The table lists the maximum atomic spin moment and density of states near the Fermi level of 9 crystals of space group Immm. All values were calculated with PBEsol in VASP.

```
crystal	max. spin moment of an atom (μB)	DOS within 0.2 eV of the Fermi level (states/eV per atom)
Ti4CrN5	2.1	0.42
CrGaF5	3.7	0.18
Fe7Co	2.5	0.84
Al4Mo	0.3	0.51
Fe2Ni	2.5	0.83
Mn2CrSe3	4.1	0.50
MnFeNi5Pd	3.3	0.77
Mn2ZnS3	3.9	0.53
Ti2CrN3	2.0	0.36
```

- Here the maximum atomic spin moment does not follow the density of states near the Fermi level in any clear pattern.
- Of the crystals listed, 3 contain manganese. Their maximum atomic spin moment averages 3.8 μB, against 2.2 μB for the others.
- In maximum atomic spin moment, Mn2CrSe3 leads the table with 4.1 μB. Al4Mo comes last with 0.3 μB.